# Crystals that contain nitrogen compared by effective electron mass and band gap

This table collects 7 crystals that contain nitrogen together with their effective electron mass and band gap. The values come from calculations with RPBE, run in SIESTA 5.4.2. Keep in mind that the structures were first relaxed with r2SCAN, and only then were the values calculated with another method. The mean atomic mass in the table is not a result of the calculations. It follows directly from the chemical formula.

```
crystal  structure  electron mass (mₑ)  mean atomic mass (u)  band gap (eV)
Si3N4         P31c                 0.7                 20.04            4.7
SiGe5N8         Pm                 0.3                 35.95            2.7
Ge3N4         P31c                 0.3                 39.13            2.4
LaTiNO2       Pmma                 0.5                 46.56            0.8
LaZrNO2       Pmma                 0.5                 55.23            1.4
Sn3N4         P31c                 0.1                 58.88            0.4
LaHfNO2       Pmma                 0.6                 72.68            1.4
```

Crystals with a higher mean atomic mass mostly have a smaller band gap. The trend is not followed by LaHfNO2 and LaTiNO2. The mean atomic mass of LaHfNO2 is higher (72.68 u, against 46.56 u for LaTiNO2), while the band gap of LaHfNO2, at 1.4 eV, is larger than the 0.8 eV of LaTiNO2. The band gap runs from 0.4 eV for Sn3N4 up to 4.7 eV for Si3N4.